This brief collects calculated values of Young's modulus, minimum optical phonon frequency, density and Debye temperature for 16 crystals of space group Pmn2_1. All calculations were done with MACE-MPA-0 in MACE 0.3.16.

| crystal | Young's modulus (GPa) | min. optical phonon at Γ (cm⁻¹) | density (g/cm³) | elastic Debye temperature (K) |
|---|---|---|---|---|
| NbAlO4 | 112.7 | 58.9 | 3.7 | 469.6 |
| TiSiO4 | 359.4 | 122.6 | 4.2 | 924.5 |
| TiNbSe4 | 99.4 | 60.1 | 5.7 | 317.7 |
| Mn2SiB | 221.0 | 147.3 | 6.1 | 575.0 |
| NiPdSi2 | 175.4 | 99.2 | 6.8 | 437.8 |
| Ni2SiGe | 166.6 | 119.0 | 7.0 | 426.9 |
| TaNbO4 | 185.8 | 66.7 | 7.7 | 434.9 |
| FeCoAs2 | 222.1 | 123.0 | 8.2 | 458.2 |
| Pd2SiGe | 129.7 | 80.7 | 8.4 | 323.0 |
| TiPtSiGe | 132.8 | 61.9 | 8.8 | 313.7 |
| CoPtSi2 | 224.3 | 71.0 | 9.5 | 419.5 |
| PdPtSi2 | 171.9 | 47.5 | 9.9 | 346.0 |
| OsAsP | 326.0 | 119.5 | 10.3 | 470.1 |
| IrRuSi2 | 309.0 | 86.4 | 10.4 | 470.4 |
| CoPtGe2 | 158.6 | 62.4 | 11.0 | 315.4 |
| Pt2SiGe | 146.0 | 25.1 | 12.8 | 273.1 |

In most cases, a crystal whose Debye temperature is higher also has a higher minimum optical phonon frequency. The trend does not hold for NbAlO4 and Pd2SiGe. Although NbAlO4 has a higher Debye temperature (469.6 K versus 323.0 K), its minimum optical phonon frequency is lower, at 58.9 cm⁻¹ compared with 80.7 cm⁻¹.